# Density and mean nearest-neighbour distance of crystals that contain cobalt

The table below lists the density and mean nearest-neighbour distance of 17 crystals that contain cobalt, calculated with PBEsol in VASP. The mean atomic mass was not a result of the calculations. It followed from the chemical formula.

| crystal | structure | density (g/cm³) | mean nearest-neighbour distance (Å) | mean atomic mass (u) |
|---|---|---|---|---|
| Zr6AlCoSb | P-6 | 6.93 | 2.77 | 83.89 |
| CoNiSn4 | P4/mmm | 8.48 | 2.66 | 98.74 |
| MnCoPt2 | Pmmm | 15.70 | 2.64 | 126.01 |
| SmAl3Co2 | P6/mmm | 6.12 | 2.55 | 58.20 |
| Ga2CoIr | P4/mmm | 12.65 | 2.55 | 97.65 |
| Co3Ru2W | P3m1 | 12.58 | 2.50 | 93.80 |
| CoCu | Fd-3m | 9.36 | 2.49 | 61.24 |
| Al4CoCu | I422 | 4.60 | 2.47 | 38.40 |
| HfCoWSi2 | I-4m2 | 10.75 | 2.45 | 95.49 |
| Co7Ru | Im-3m | 9.61 | 2.43 | 64.20 |
| V2CoIrSi8 | R3m | 5.59 | 2.37 | 48.14 |
| Co3PdSi3Ge | R3 | 7.80 | 2.34 | 55.01 |
| Co2Cu | I4/mmm | 7.88 | 2.32 | 60.47 |
| Co2Ni2PdSi10 | Imm2 | 5.20 | 2.31 | 41.50 |
| CoB | CsCl type | 7.81 | 2.13 | 34.87 |
| MgCoNi2C | P4/mmm | 6.66 | 2.02 | 42.53 |
| MgCd2CoO4 | Cm | 5.61 | 2.02 | 46.51 |

- A larger mean nearest-neighbour distance mostly went together with a higher mean atomic mass.
- Al4CoCu and Co2Cu went against this trend. Al4CoCu had the larger mean nearest-neighbour distance of the two (2.47 Å against 2.32 Å), yet its mean atomic mass was lower: 38.40 u against 60.47 u.
- A pair with almost equal mean nearest-neighbour distance but distinct mean atomic mass was Al4CoCu and HfCoWSi2: 2.47 Å and 2.45 Å, against 38.40 u and 95.49 u.